Table of change in volume per atom, distance to the site's neighbours and maximum atomic spin moment for point defects in crystals that contain oxygen

The table lists the change in volume per atom, distance to the site's neighbours and maximum atomic spin moment of 9 point defects in crystals that contain oxygen, calculated with r2SCAN0 in the unnamed code.

<table>
<tr><th>crystal</th><th>crystal structure</th><th>defect</th><th>change in volume (%)</th><th>mean distance to neighbours (Å)</th><th>max. spin moment of an atom (μB)</th></tr>
<tr><td>ZrSiO4</td><td>I4_1/amd</td><td>H-doped, cell of 36 atoms</td><td>0.93</td><td>1.460</td><td>0.2</td></tr>
<tr><td>Ga2O3</td><td>C2/m</td><td>Be-doped, cell of 40 atoms</td><td>-1.50</td><td>1.689</td><td>0.8</td></tr>
<tr><td>Na3InP2O8</td><td>C2/m</td><td>Sn-doped, cell of 56 atoms</td><td>3.27</td><td>1.915</td><td>0.8</td></tr>
<tr><td>Ca2PtO4</td><td>Pbam</td><td>N-doped, cell of 28 atoms</td><td>0.39</td><td>1.988</td><td>0.7</td></tr>
<tr><td>CaNi4O8</td><td>R-3m</td><td>S-doped, cell of 26 atoms</td><td>1.58</td><td>2.164</td><td>1.8</td></tr>
<tr><td>Ta2VO6</td><td>P4_2/mnm</td><td>Sb-doped, cell of 36 atoms</td><td>0.83</td><td>2.204</td><td>2.4</td></tr>
<tr><td>Ba3V2O8</td><td>R-3m</td><td>3.12% P</td><td>3.49</td><td>2.215</td><td>0.4</td></tr>
<tr><td>NbGaO4</td><td>C2/m</td><td>Pb-doped, cell of 36 atoms</td><td>4.57</td><td>2.250</td><td>0.2</td></tr>
<tr><td>LaGaS2O</td><td>Pbcm</td><td>P-doped, cell of 40 atoms</td><td>3.64</td><td>2.253</td><td>0.4</td></tr>
</table>

Change in volume per atom and distance to the site's neighbours mostly rise together here. One exception: Sn-doped Na3InP2O8 has a larger change in volume per atom than Sb-doped Ta2VO6 (3.27 % against 0.83 %), while its distance to the site's neighbours is smaller (1.915 Å against 2.204 Å). Pb-doped NbGaO4 has the largest change in volume per atom in the table (4.57 %), and Be-doped Ga2O3 has the smallest (-1.50 %).